### Summary of longitudinal speed of sound, Debye temperature and elastic constant C12 in crystals that contain selenium

Using MACE with MACE-MPA-0, we computed the longitudinal speed of sound, Debye temperature and elastic constant C12 of 11 crystals that contain selenium. The table summarizes the results.

| crystal | structure | longitudinal speed of sound (km/s) | elastic Debye temperature (K) | C12 (GPa) |
|---|---|---|---|---|
| MgCdSe2 | P-3m1 | 4.0 | 223.29 | 50.88 |
| Sn2Pb3Se4S | R3m | 3.2 | 186.68 | 28.24 |
| Ge4Te3Se | R3m | 3.0 | 176.99 | 20.71 |
| Mg6ZnSe7 | R-3m | 5.1 | 353.68 | 38.41 |
| Zn2TeSe | R-3m | 3.8 | 247.32 | 40.08 |
| ZrZnCu2Se4 | I-42m | 3.6 | 159.15 | 53.54 |
| ZrPbSeO2 | P4/mmm | 4.8 | 315.74 | 93.85 |
| Zn4Se3S | Pm-3m | 4.5 | 310.27 | 51.66 |
| Zn2Cd4Se5S | P3m1 | 3.7 | 199.15 | 36.95 |
| B2SeC | I-42d | 9.0 | 794.94 | 132.23 |
| ZnAlSeN | R3m | 5.6 | 377.12 | 67.52 |

As the longitudinal speed of sound rises, the elastic constant C12 mostly rises too, though not in every case. Mg6ZnSe7 runs against this trend: its longitudinal speed of sound is higher than that of ZrZnCu2Se4 (5.1 km/s against 3.6 km/s), yet its elastic constant C12, at 38.41 GPa, is lower than the 53.54 GPa of ZrZnCu2Se4. The highest elastic constant C12 in the table belongs to B2SeC (132.23 GPa), the lowest to Ge4Te3Se (20.71 GPa).